**Crystals of three elements: Poisson's ratio, shear modulus and density**

We calculated the Poisson's ratio, shear modulus and density of 11 crystals of three elements with PET-OMAD-S. The runs were done in UPET 0.3.1. The table shows the results.

| crystal | Poisson's ratio | shear modulus (GPa) | density (g/cm³) |
|---|---|---|---|
| Ta5NbC3 (P31m) | 0.2969 | 104.94 | 14.0 |
| TaWGe2 (R-3m) | 0.4086 | 33.61 | 12.4 |
| Zn3Cu7Au2 (P321) | 0.3798 | 35.93 | 11.1 |
| AlMo3C2 (P6_3/mmc) | 0.2914 | 102.72 | 7.7 |
| KTaO3 (cubic perovskite) | 0.2426 | 119.71 | 7.0 |
| CdHgAs4 (F222) | 0.3143 | 16.74 | 6.8 |
| HfNb2Si6 (C222) | 0.2102 | 109.97 | 6.6 |
| Ga2CS (P3m1) | 0.2417 | 55.87 | 4.8 |
| YScB4 (Pmmm) | 0.1383 | 157.48 | 4.5 |
| Si5Ge5Sn2 (Cm) | 0.2779 | 34.84 | 4.4 |
| Al4As3P (R3m) | 0.2758 | 37.40 | 3.4 |

Crystals with a higher Poisson's ratio mostly have a lower shear modulus. One exception is Ta5NbC3. It has a higher Poisson's ratio than Al4As3P (0.2969 against 0.2758), but a higher shear modulus (104.94 GPa against 37.40 GPa). Compare KTaO3 (Poisson's ratio 0.2426) with Ga2CS (Poisson's ratio 0.2417). The Poisson's ratio is nearly the same. The shear modulus is not: 119.71 GPa against 55.87 GPa.